**Results for crystals of space group R-3m: volumes per atom**

Calculated quantities: volumes per atom. Set: 14 crystals of space group R-3m. Method: PBE. Program: VASP. Mean atomic masses are obtained from the formulas, not from the calculations.

| crystal | mean atomic mass (u) | volume per atom (Å³) |
|---|---|---|
| LiSi2B3 | 15.92 | 12.2 |
| Al2HCl | 22.61 | 15.2 |
| B2P3 | 22.91 | 12.8 |
| Sc3BP2 | 34.60 | 17.3 |
| SnO2 | 50.24 | 14.5 |
| K2IF | 56.02 | 31.4 |
| Al3Ru2 | 56.62 | 14.6 |
| MgCd2S3 | 57.55 | 22.3 |
| Se2O | 57.98 | 16.4 |
| BaGe3F2 | 65.54 | 22.7 |
| SbSe5 | 86.10 | 29.8 |
| Zr3PdSe4 | 87.00 | 18.8 |
| CdHg2S3 | 101.63 | 23.7 |
| Ga2PdTe3 | 104.78 | 27.5 |

The data show a tendency for a higher mean atomic mass to go with a larger volume per atom. Zr3PdSe4 and K2IF deviate from this tendency. Zr3PdSe4 has the higher mean atomic mass of the two (87.00 u against 56.02 u), yet its volume per atom is smaller than that of K2IF (18.8 Å³ against 31.4 Å³).

Of the crystals in the table, 3 contain boron. Their mean volume per atom is 14.1 Å³, compared with 21.5 Å³ for the others. A close match in mean atomic mass between SbSe5 and Zr3PdSe4 (86.10 u, 87.00 u) is accompanied by a clear difference in volume per atom (29.8 Å³, 18.8 Å³).